## Calculated density of states near the Fermi level, lattice parameter a and density for crystals with the cubic perovskite structure

For 8 crystals with the cubic perovskite structure we calculated the density of states near the Fermi level, lattice parameter a and density with r2SCAN+rVV10 in VASP, and the table collects those values. The mean atomic mass is set by the formula alone, and the calculations don't enter into it.

\begin{tabular}{lrrrr}
\hline
crystal & DOS within 0.2 eV of the Fermi level (states/eV per atom) & a (Å) & density (g/cm³) & mean atomic mass (u) \\
\hline
KTaSe3 & 0.379 & 5.067 & 5.83 & 91.4 \\
BaMoO3 & 0.374 & 4.029 & 7.14 & 56.3 \\
KTaS3 & 0.302 & 4.829 & 4.66 & 63.2 \\
BaNbO3 & 0.259 & 4.127 & 6.58 & 55.6 \\
LaCuO3 & 0.218 & 3.832 & 7.39 & 50.1 \\
LaAgO3 & 0.167 & 4.049 & 7.38 & 59.0 \\
LaAuO3 & 0.146 & 4.118 & 9.13 & 76.8 \\
BaGeO3 & 0.094 & 3.908 & 7.18 & 51.6 \\
\hline
\end{tabular}

Now compare density of states near the Fermi level with density: crystals with a higher density of states near the Fermi level mostly have a lower density. Against the trend, LaCuO3 has a higher density of states near the Fermi level than BaGeO3, 0.218 states/eV per atom against 0.094 states/eV per atom, and a density that is higher, 7.39 g/cm³ against 7.18 g/cm³. For density of states near the Fermi level, the two ends are KTaSe3 at 0.379 states/eV per atom and BaGeO3 at 0.094 states/eV per atom. Now follow one series down a group of the periodic table: LaCuO3 0.218 states/eV per atom, LaAgO3 0.167 states/eV per atom, LaAuO3 0.146 states/eV per atom. The density of states near the Fermi level goes down at each step.